# A comparison of minimum direct gaps in crystals that contain hydrogen

The table gives calculated values of the minimum direct gaps for 9 crystals that contain hydrogen. The calculations were done in GPAW with HSE06@PBE. A separate method, PBE, was used to relax the crystal structures before these calculations were made. The mean atomic mass in the table is not a result of the calculations. It follows directly from the formula of each crystal.

```
crystal,structure,mean atomic mass (u),minimum direct gap (eV)
CsRb3H2Br2,I4/mmm,68.9,3.9
CsNaHI,P4mm,71.0,4.4
AlTlH4,I-4m2,39.2,4.4
KNaHI,P4mm,47.5,4.7
KLiHI,P4mm,43.5,4.8
BaReH9,P6_3/mmc,30.2,5.0
K2PtH6,Fm-3m,31.0,5.1
AsH4F,P6_3mc,16.3,6.0
CaHF,half-Heusler,20.0,6.6
```

Crystals with a higher mean atomic mass mostly have a smaller minimum direct gap, although this is a tendency and not a strict rule. KNaHI and AlTlH4 go against this tendency. KNaHI has the higher mean atomic mass of the two (47.5 u against 39.2 u), but its minimum direct gap (4.7 eV) is larger than that of AlTlH4 (4.4 eV).

It should be kept in mind that these calculations cannot tell whether every one of these crystals can be made. Some of them exist only on paper.